## Computed mean nearest-neighbour distance and formation energy of crystals that contain iridium

For 7 crystals that contain iridium, the mean nearest-neighbour distance and formation energy given below were computed with VASP 6.6.1 at the PBEsol level.

| crystal | structure | mean nearest-neighbour distance (Å) | formation energy (eV/atom) |
|---|---|---|---|
| SrCd4Ir | Pmma | 2.782 | -0.1538 |
| Al4NiCu2Ir | Pmm2 | 2.519 | -0.5138 |
| Al3CoIr2 | P-3m1 | 2.515 | -0.8355 |
| Al6Cu2Ir | P2/m | 2.499 | -0.2451 |
| Al3CuIr | P3m1 | 2.478 | -0.5842 |
| Co3IrSi3Ge | R3 | 2.344 | -0.5849 |
| AlAuIr3B7 | Pm | 2.006 | 0.0441 |

Among the crystals considered, AlAuIr3B7 has the highest formation energy (0.0441 eV/atom), while Al3CoIr2 has the lowest (-0.8355 eV/atom). A comparison of the mean nearest-neighbour distance with the formation energy yields no discernible pattern across this set. Although Al3CoIr2 and Al6Cu2Ir have nearly the same mean nearest-neighbour distance (2.515 Å and 2.499 Å), their formation energy differs clearly, at -0.8355 eV/atom and -0.2451 eV/atom.

Calculations of this kind do not establish whether all of these crystals can be synthesised, and some of them exist only as hypothetical structures.